Crystals with the rock-salt structure: band gaps

For 12 crystals with the rock-salt structure, the band gaps shown below come from calculations with MS2, run in GPAW. Before these calculations, the crystal structures had been relaxed with PBEsol. The mean atomic mass is not a result of the calculations. It follows directly from the chemical formula.

| crystal | mean atomic mass (u) | band gap (eV) |
|---|---|---|
| TaC | 96 | 0.000 |
| HfN | 96 | 0.000 |
| SrSe | 83 | 2.555 |
| FeAs | 65 | 0.000 |
| SrO | 52 | 3.581 |
| ZnO | 41 | 0.894 |
| KCl | 37 | 5.906 |
| CrN | 33 | 0.000 |
| KF | 29 | 6.659 |
| NaF | 21 | 6.663 |
| KH | 20 | 3.971 |
| LiF | 13 | 9.627 |

Where the band gap is larger, the mean atomic mass is mostly lower. SrSe and CrN go against this tendency. SrSe has the larger band gap (2.555 eV against 0.000 eV), yet its mean atomic mass is higher than that of CrN: 83 u compared with 33 u.